For 7 crystals of space group Amm2, we calculated effective electron mass and band gap with LDA, using CP2K. The results are given in the following table. The crystal structures used here had been relaxed beforehand with rVV10.

| crystal | electron mass (mₑ) | band gap (eV) |
|---|---|---|
| Sn2SeS | 0.2 | 0.33 |
| GaInBN3 | 0.2 | 0.48 |
| Ge2SeS | 0.3 | 0.61 |
| ScGaBN3 | 0.4 | 0.85 |
| AlGaBN3 | 0.4 | 2.10 |
| AlB3N4 | 0.9 | 2.42 |
| AlBN2 | 0.5 | 2.67 |

- The band gap ranges from 0.33 eV for Sn2SeS to 2.67 eV for AlBN2.
- There is a general tendency for the band gap to be larger in crystals whose effective electron mass is larger.
- Not every pair follows the rule. For AlB3N4 the effective electron mass is 0.9 mₑ and for AlBN2 it is 0.5 mₑ, yet the band gap of AlB3N4 (2.42 eV) is smaller than that of AlBN2 (2.67 eV).
- The 3 crystals that contain aluminium have a mean band gap of 2.40 eV, the others one of 0.57 eV.